This table holds the effective hole mass and band gap for 10 crystals that contain potassium. None of it is measured: the numbers were computed with LDA, using CP2K.

```
crystal    structure  hole mass (mₑ)  band gap (eV)
KYMgN2         P-4m2            2.11          1.128
KLaTe2          R-3m            0.38          1.237
KYSn2O6         Amm2            1.55          1.616
KYTe2           R-3m            0.29          0.991
KInSe2        I4/mcm            0.72          1.617
KNa5Sb2         P3m1            0.60          0.431
KAgBr2        P4/mmm            0.62          0.754
CsKSI3Br3        R3m            0.76          0.308
KMgP          P4/nmm            0.65          1.682
KMgAs         P4/nmm            0.59          1.255
```

Of all the entries, KMgP has the largest band gap, at 1.682 eV, and CsKSI3Br3 has the smallest, at 0.308 eV. We see no clear connection between the band gap and the effective hole mass in these crystals. Although KYSn2O6 and KInSe2 are close in band gap (1.616 eV and 1.617 eV), they are well apart in effective hole mass (1.55 mₑ and 0.72 mₑ).